Each row gives one of 16 crystals that contain niobium, with the volume per atom, minimum optical phonon frequency and maximum zone-centre phonon frequency without LO shift calculated with MACE-MPA-0 in MACE 0.3.16.

| crystal | structure | volume per atom (Å³) | min. optical phonon at Γ (cm⁻¹) | max. phonon at Γ, no LO shift (cm⁻¹) |
|---|---|---|---|---|
| BaNb2O6 | P4/mmm | 14.8 | −186.1 | 820.84 |
| SrLi2Nb2S7 | I4/mmm | 20.4 | −138.4 | 411.02 |
| TiNbV2O8 | Pm | 11.2 | −85.1 | 719.20 |
| MgTaNbO6 | P-42_1m | 11.8 | −69.5 | 855.03 |
| BaSrZrNbO6 | Pmmm | 14.5 | −63.7 | 620.71 |
| Ba2NbBiO6 | I4/m | 16.4 | −44.2 | 709.00 |
| ZrHf2NbSe8 | P-4m2 | 23.5 | −34.4 | 204.17 |
| ZrNbGeO6 | P3m1 | 11.7 | −25.1 | 678.38 |
| Nb6InPb | Pm-3 | 19.2 | 68.2 | 118.75 |
| Ta2NbC3 | Ima2 | 12.4 | 74.5 | 666.26 |
| NbW | Cmme | 17.1 | 83.9 | 212.64 |
| TaNbSb2 | Imm2 | 21.5 | 99.7 | 210.72 |
| ZrNbO4 | P2_1 | 11.6 | 103.3 | 605.65 |
| ZrNbSi2 | Pmc2_1 | 16.5 | 110.6 | 384.81 |
| NbMo | P2/m | 16.9 | 120.3 | 236.95 |
| Nb3Cr3Si2 | R32 | 14.2 | 137.2 | 297.86 |

ZrHf2NbSe8 has the largest volume per atom in the table (23.5 Å³). The smallest belongs to TiNbV2O8 (11.2 Å³). As a rule, the maximum zone-centre phonon frequency without LO shift is lower where the volume per atom is larger, with some exceptions. One exception is BaNb2O6. It has a larger volume per atom than ZrNbO4, 14.8 Å³ against 11.6 Å³, but a higher maximum zone-centre phonon frequency without LO shift, 820.84 cm⁻¹ against 605.65 cm⁻¹. A further exception: SrLi2Nb2S7 has a larger volume per atom than NbMo (20.4 Å³ against 16.9 Å³), while the maximum zone-centre phonon frequency without LO shift of SrLi2Nb2S7 (411.02 cm⁻¹) is higher than that of NbMo (236.95 cm⁻¹). For Ba2NbBiO6 and ZrNbSi2, the volume per atom is close, at 16.4 Å³ and 16.5 Å³. The maximum zone-centre phonon frequency without LO shift, at 709.00 cm⁻¹ and 384.81 cm⁻¹, is not. Averaged over the 7 crystals that contain oxygen, the volume per atom is 13.1 Å³, against 18.0 Å³ for the rest.

Negative entries in the phonon table stand for imaginary frequencies. An imaginary frequency indicates that the structure, as given, is not stable.